Below are 9 crystals that contain oxygen with their effective electron mass and band gap. The values come from optB86b-vdW calculations in VASP. The geometries used here come from relaxations with PBEsol.

```
crystal            structure  electron mass (mₑ)  band gap (eV)
Na3MnAsCO7            P2_1/m               0.532          1.137
SnPb5O8             P4_22_12               0.369          1.420
TaNbAg2O6                 R3               0.613          1.661
BaTiO3      cubic perovskite               0.571          1.752
Na3MnPCO7             P2_1/m               0.540          2.110
Ti2N2O                Cmc2_1               0.940          2.120
BaCaTi2O6                R3m               0.986          2.300
CaTi2PbO6                R3m               1.143          2.446
BeWO4                  F-43m               2.770          4.669
```

The effective electron mass and the band gap tend to rise together. TaNbAg2O6 and Na3MnPCO7 go against this: TaNbAg2O6 has the larger effective electron mass (0.613 mₑ against 0.540 mₑ), yet its band gap is smaller (1.661 eV against 2.110 eV). The effective electron mass ranges from 0.369 mₑ for SnPb5O8 to 2.770 mₑ for BeWO4.